## Volume per atom and density for crystals of space group P4/mmm

This table collects calculated volume per atom and density for 17 crystals of space group P4/mmm, obtained with PBE as implemented in VASP. From the formula alone follows the mean atomic mass, so this column is not a calculated result.

\begin{tabular}{lrrr}
\hline
crystal & volume per atom (Å³) & density (g/cm³) & mean atomic mass (u) \\
\hline
Li6GeBr2 & 22.81 & 2.2 & 30 \\
Cd3HgTe4 & 28.91 & 7.5 & 131 \\
Ta5C & 18.21 & 13.9 & 153 \\
SnF3 & 14.41 & 5.1 & 44 \\
Ga3Sb5 & 26.50 & 6.4 & 102 \\
TbCu2C & 15.27 & 8.1 & 75 \\
BiH4 & 9.59 & 7.4 & 43 \\
TaWSi4 & 14.20 & 9.3 & 80 \\
Ir & 17.03 & 18.7 & 192 \\
Ga2Cu & 15.97 & 7.0 & 68 \\
ZrO5 & 13.59 & 3.5 & 29 \\
Al6CoNi5 & 12.04 & 5.9 & 43 \\
CaB3C3 & 9.28 & 2.8 & 16 \\
Si2GeC3 & 11.58 & 3.9 & 27 \\
CaScB2 & 14.92 & 3.0 & 27 \\
Ca2SiN2 & 23.50 & 1.9 & 27 \\
PdB & 10.70 & 9.1 & 59 \\
\hline
\end{tabular}

Crystals with a higher mean atomic mass mostly have a higher density as well. For Ga3Sb5 and PdB, the tendency is reversed. Although Ga3Sb5 has the higher mean atomic mass (102 u against 59 u), its density of 6.4 g/cm³ is lower than that of PdB, 9.1 g/cm³. The lower density of Ga3Sb5 comes from its volume per atom, 26.50 Å³ compared with 10.70 Å³ for PdB. This outweighs its heavier atoms. The density ranges from 1.9 g/cm³ for Ca2SiN2 to 18.7 g/cm³ for Ir.